The following values of effective electron mass and effective hole mass were obtained from PBEsol calculations in the unnamed plane-wave code for 8 crystals of space group P-1. Unlike the other columns, the mean atomic mass is not calculated but taken from the formula.

```
crystal     electron mass (mₑ)  mean atomic mass (u)  hole mass (mₑ)
SiGeSn2O8                 0.24                  38.8             1.4
CsKTl2O2                  0.42                 102.1             1.5
RbKAs2F12                 0.88                  31.4             5.4
AlGa3As2P2                0.22                  56.0             0.2
MgSn3O4                   0.46                  55.6             1.1
SiGe2SnO8                 0.26                  35.0             1.3
CsKAs2F12                 0.88                  34.4             6.3
ZrSiGeSnO8                0.34                  36.6             1.7
```

The 3 crystals that contain potassium have a mean effective electron mass of 0.73 mₑ, while the others have a mean of 0.30 mₑ. In most cases, the crystals with a larger effective hole mass are also those with a larger effective electron mass. The tendency does not hold for every pair. For SiGeSn2O8, the effective hole mass is larger than for MgSn3O4 (1.4 mₑ and 1.1 mₑ), but the effective electron mass is smaller (0.24 mₑ and 0.46 mₑ).